**Crystals of three elements: calculated elastic constant C33, minimum optical phonon frequency and bulk modulus**

The following table summarizes the elastic constant C33, minimum optical phonon frequency and bulk modulus of 8 crystals of three elements, as calculated with SevenNet at the SevenNet-0+D3(BJ) level.

```
crystal	C33 (GPa)	min. optical phonon at Γ (cm⁻¹)	bulk modulus (GPa)
GeSn2Se6 (P-31m)	12.80	40	22.30
Sc2I3Br3 (R3)	15.89	41	11.30
MgGeBr6 (R3)	16.45	51	12.54
Al2SeS (R3m)	31.34	49	20.32
Ga3InSe4 (P3m1)	43.61	18	30.90
CsNaF2 (R-3m)	54.30	79	31.18
W4Te3Se5 (P3m1)	57.14	10	54.69
BSbO4 (I-4)	62.49	156	34.54
```

Among the crystals considered, W4Te3Se5 has the highest bulk modulus, at 54.69 GPa, while the lowest bulk modulus, 11.30 GPa, is obtained for Sc2I3Br3. In most cases, the elastic constant C33 is higher where the bulk modulus is higher. An exception is found for GeSn2Se6 and MgGeBr6. The bulk modulus of GeSn2Se6 is higher (22.30 GPa against 12.54 GPa), yet its elastic constant C33 is lower (12.80 GPa against 16.45 GPa).